**Calculated maximum zone-centre phonon frequency without LO shift and minimum optical phonon frequency of crystals of four elements**

The table below lists the maximum zone-centre phonon frequency without LO shift and minimum optical phonon frequency of 16 crystals of four elements, as calculated with PET-OMAD-S in UPET. The mean atomic mass is taken from the chemical formula and does not depend on the calculations.

\begin{tabular}{lrrr}
\hline
crystal & max. phonon at Γ, no LO shift (cm⁻¹) & mean atomic mass (u) & min. optical phonon at Γ (cm⁻¹) \\
\hline
In4As2PN (Cm) & 451.3 & 82 & 34.24 \\
ZrHfNb2W2 (Pmma) & 291.9 & 137 & 84.02 \\
Zr2AlRh4As (R-3m) & 331.0 & 87 & -25.84 \\
ZrHfSi2O8 (C222) & 886.9 & 38 & 102.65 \\
Cu6SbAsS8 (Pm) & 323.9 & 52 & 52.57 \\
Al4PS3N (P-6m2) & 511.8 & 28 & -234.39 \\
Ti3NbSi2C2 (Pmm2) & 721.3 & 40 & 100.79 \\
InAg5SnSb (Pmm2) & 143.9 & 112 & 45.39 \\
AlB5Sb2N4 (Cm) & 1332.5 & 32 & 59.97 \\
YSnSbS4 (I-4m2) & 256.6 & 65 & -99.40 \\
Ba2VGaO6 (Pmm2) & 699.9 & 49 & -358.56 \\
NbSi3Ge2C2 (Cmm2) & 754.4 & 43 & -136.66 \\
Al6As2PN3 (Cm) & 660.4 & 32 & 83.83 \\
Na4AlAgSn2 (C2/m) & 347.0 & 58 & 50.31 \\
Rb2ScTlCl6 (P4/mmm) & 369.8 & 63 & -140.07 \\
Ta2NbBiO10 (Pm) & 865.3 & 59 & -41.78 \\
\hline
\end{tabular}

Of the crystals in the table, AlB5Sb2N4 has the highest maximum zone-centre phonon frequency without LO shift, at 1332.5 cm⁻¹, and InAg5SnSb the lowest maximum zone-centre phonon frequency without LO shift, at 143.9 cm⁻¹. For most pairs of crystals in the table, the one whose maximum zone-centre phonon frequency without LO shift is higher has the lower mean atomic mass. A counterexample appears with Ta2NbBiO10 and Al4PS3N: with 865.3 cm⁻¹ against 511.8 cm⁻¹, Ta2NbBiO10 has the higher maximum zone-centre phonon frequency without LO shift, and still its mean atomic mass is higher, at 59 u compared with 28 u. Averaged over the 3 crystals that contain tin, the maximum zone-centre phonon frequency without LO shift is 249.2 cm⁻¹. For the rest of the table the mean is 630.8 cm⁻¹. Frequencies in the table that carry a negative sign are imaginary frequencies, and their presence shows that this form of the structure is not stable.